## Computed change in volume per atom and distance to the site's neighbours of point defects in crystals that contain oxygen

For each of 6 point defects in crystals that contain oxygen, the table gives the change in volume per atom and distance to the site's neighbours as calculated with PBEsol in VASP.

```
crystal    crystal structure                                              defect  change in volume (%)  mean distance to neighbours (Å)
BaSrTi2O6                 Cm                                             16.7% P                 27.87                             2.46
LaAlO3                  Imma                                              25% Zn                  3.31                             2.01
GeO2                P4_2/mnm                          Ag-doped, cell of 24 atoms                  3.03                             2.02
CdCO3                   R-3c                                             16.7% B                  0.18                             1.37
MgZnO2                 I-42d  12.5% Li, +0.75% biaxial strain in the (001) plane                 -0.50                             1.99
LiTi2InO6                 R3                          Al-doped, cell of 40 atoms                 -2.79                             1.97
```

The largest distance to the site's neighbours in the table belongs to BaSrTi2O6 with 16.7% P (2.46 Å), the smallest to CdCO3 with 16.7% B (1.37 Å). Where the change in volume per atom is larger, the distance to the site's neighbours is mostly larger too. The tendency does not hold for LaAlO3 with 25% Zn and Ag-doped GeO2. With 3.31 % against 3.03 %, LaAlO3 with 25% Zn has the larger change in volume per atom, but its distance to the site's neighbours, 2.01 Å, is smaller than that of Ag-doped GeO2, 2.02 Å.